Films that contain oxygen, band gap and surface energy

I ran PBEsol calculations in ABINIT on 15 films that contain oxygen to get their band gap and surface energy. The table gives the results.

| crystal | crystal structure | film | band gap (eV) | surface energy (J/m²) |
|---|---|---|---|---|
| HfO2(001) | P2_1/c | 5.2 Å | 4.30 | 1.5 |
| Y2Si2O7(010) | P2_1/c | 10.8 Å | 4.21 | 1.1 |
| SiO2(0001) | P3_221 | 7.3 Å | 3.58 | 2.4 |
| TiO2(10-11) | P3_121 | 7.8 Å | 3.43 | 0.3 |
| Sc2O3(100) | C2/m | 10.8 Å | 3.42 | 1.2 |
| LiAlO2(11-20) | R-3m | 7.0 Å | 3.27 | 2.3 |
| SiGeO4(001) | P2_1 | 21.1 Å | 2.87 | 1.6 |
| LuVO4(110) | I4_1/amd | 7.4 Å | 2.64 | 0.9 |
| BaO(001) | rock salt | 11.2 Å | 2.13 | 0.4 |
| SrSnO2(010) | P2_1/m | 6.6 Å | 2.11 | 0.6 |
| InGaZnO4(11-20) | R3m | 8.3 Å | 1.36 | 1.1 |
| Ce2SO2(11-20) | P-3m1 | 3.9 Å | 0.00 | 1.0 |
| NbVO4(100) | I-4m2 | 3.9 Å | 0.00 | 0.6 |
| GaAgO2(10-10) | R-3m | 3.5 Å | 0.00 | 1.7 |
| CdO(110) | rock salt | 8.3 Å | 0.00 | 1.4 |

The band gap and the surface energy appear unrelated here.